Cadmium-doped crystals and their calculated change in volume per atom, substitution energy, maximum gap near the Fermi level and distance to the site's neighbours

Calculated values of the change in volume per atom, substitution energy, maximum gap near the Fermi level and distance to the site's neighbours are reported here for 10 cadmium-doped crystals. All calculations used r2SCAN+rVV10 as implemented in the unnamed code.

| crystal | crystal structure | defect | change in volume (%) | substitution energy (eV) | max. gap near the Fermi level (eV) | mean distance to neighbours (Å) |
|---|---|---|---|---|---|---|
| Ge2Sb4Te7Se | Cm | Cd-doped, cell of 28 atoms | −1.492 | −0.552 | 0.316 | 3.005 |
| AlIn3N4 | P-43m | Cd-doped, cell of 32 atoms | 2.766 | 5.186 | 0.525 | 2.236 |
| In3AgP2Se2 | P-4m2 | Cd-doped, cell of 32 atoms | −0.407 | 0.865 | 0.556 | 2.544 |
| Zn2GaNO2 | Cmc2_1 | Cd-doped, cell of 36 atoms | 2.038 | 3.990 | 0.772 | 2.157 |
| ZnAg2SiO4 | Pc | Cd-doped, cell of 32 atoms | 2.025 | 1.036 | 0.812 | 2.155 |
| SnS2 | P6_3mc | Cd-doped, cell of 54 atoms | −0.432 | 2.188 | 1.051 | 2.619 |
| GaN | zinc blende | Cd-doped, cell of 32 atoms | 2.159 | 3.962 | 1.891 | 2.169 |
| AlGa5N6 | P3m1 | Cd-doped, cell of 48 atoms | 1.449 | 4.134 | 2.158 | 2.143 |
| TiZnO3 | R3c | Cd-doped, cell of 40 atoms | 1.468 | 0.890 | 3.247 | 2.283 |
| Si2N2O | Cmc2_1 | Cd-doped, cell of 40 atoms | 2.269 | 9.139 | 4.335 | 2.118 |

Among the crystals listed, Cd-doped AlIn3N4 has the largest change in volume per atom (2.766 %) and Cd-doped Ge2Sb4Te7Se the smallest (−1.492 %). The table shows a tendency for change in volume per atom and substitution energy to increase together: where the change in volume per atom is larger, the substitution energy is mostly higher. Cd-doped ZnAg2SiO4 and Cd-doped AlGa5N6 run against this tendency. The change in volume per atom of Cd-doped ZnAg2SiO4 is larger (2.025 % against 1.449 %), yet its substitution energy is lower (1.036 eV against 4.134 eV). The defects considered are neutral. Their energies are given for exchange of atoms with the pure elements.